## A look at crystals that contain thallium through their formation energy, mean nearest-neighbour distance and density of states near the Fermi level

None of the numbers in this table were measured. They are the formation energy, mean nearest-neighbour distance and density of states near the Fermi level of 6 crystals that contain thallium, computed with rev-vdW-DF2 in Quantum ESPRESSO. Unlike the other columns, the mean atomic mass requires no calculation of the crystal. The formula alone fixes it.

```
crystal	structure	formation energy (eV/atom)	mean atomic mass (u)	mean nearest-neighbour distance (Å)	DOS within 0.2 eV of the Fermi level (states/eV per atom)
Tl2SbBr	P-6m2	-0.2890	152.6	3.02	0.3
Tl2PbC2	P-3m1	1.4816	128.0	2.53	0.7
TlAuAsCl	P3m1	-0.1445	127.9	2.68	0.6
MgTl2C2	P-3m1	1.2413	91.4	2.40	0.4
TlAuH4	Cmmm	0.3340	67.6	1.88	0.1
Li2MgTl	Heusler	-0.2063	60.6	2.92	0.3
```

Of all the crystals in the table, Tl2SbBr has the largest mean nearest-neighbour distance, at 3.02 Å, and TlAuH4 has the smallest, at 1.88 Å. On the whole, the formation energy and the mean nearest-neighbour distance move in opposite directions: where the formation energy is higher, the mean nearest-neighbour distance is usually smaller. Compare Tl2PbC2 and TlAuH4: the formation energy is higher for Tl2PbC2 (1.4816 eV/atom, against 0.3340 eV/atom), while the mean nearest-neighbour distance is larger (2.53 Å, against 1.88 Å).